For 9 crystals of space group R3m that contain phosphorus, the density and estimated Vickers hardness given here were calculated with LDA, using VASP.

```
crystal     density (g/cm³)  estimated Vickers hardness (GPa)
Al2AsP                 3.12                                 7
GaBP2                  3.86                                13
B2PN                   3.23                                30
AlGa4As3P2             4.65                                 7
AlIn4As2P3             4.87                                 5
Ga3InSbP3              4.91                                 6
Al2PN                  2.80                                 8
GaIn3SbP3              5.13                                 5
AlBP2                  2.66                                11
```

At 5.13 g/cm³, the density of GaIn3SbP3 is the highest listed here. The lowest value, 2.66 g/cm³, is that of AlBP2. Where the estimated Vickers hardness is higher, the density is mostly lower. Not every pair follows the pattern. For GaBP2 and Al2AsP, the estimated Vickers hardnesses are 13 GPa and 7 GPa, so GaBP2 has the higher estimated Vickers hardness, yet the densities are 3.86 g/cm³ and 3.12 g/cm³, and the density of GaBP2 is the higher one. Likewise, B2PN has a higher estimated Vickers hardness than Al2PN (30 GPa and 8 GPa), and yet the density of B2PN, 3.23 g/cm³, is higher than that of Al2PN, 2.80 g/cm³.